Mean nearest-neighbour distance, density of states near the Fermi level and formation energy of crystals that contain nickel, a worked exercise

For this exercise we take 10 crystals that contain nickel and tabulate their mean nearest-neighbour distance, density of states near the Fermi level and formation energy. Every value was calculated with PBE, using GPAW.

```
crystal            mean nearest-neighbour distance (Å)  DOS within 0.2 eV of the Fermi level (states/eV per atom)  formation energy (eV/atom)
Al3CoNiIr (P4mm)                                2.5171                                                       0.37                      −0.707
Al4Ni3Pt (Pm)                                   2.4544                                                       0.35                      −0.663
Ni2RuSi6 (I4/mmm)                               2.3755                                                       0.30                      −0.351
AlNiIrRu (R3m)                                  2.4627                                                       1.18                      −0.126
NbNiSi (P4_2/mmc)                               2.4849                                                       1.05                      −0.106
In2Ni3Au (P-3m1)                                2.6503                                                       0.56                      −0.103
NiPt (P4/mmm)                                   2.6424                                                       1.44                      −0.085
FeNi2Pt (P-3m1)                                 2.5265                                                       1.17                      −0.014
Ni2Pt (CdI2 type)                               2.5218                                                       1.57                       0.004
Ni2RuSn (Heusler)                               2.6199                                                       1.31                       0.092
```

Crystals with a higher formation energy tend, on the whole, to have a larger mean nearest-neighbour distance as well. Compare Ni2Pt with In2Ni3Au. The formation energy of Ni2Pt is higher (0.004 eV/atom against −0.103 eV/atom), while its mean nearest-neighbour distance is smaller (2.5218 Å against 2.6503 Å).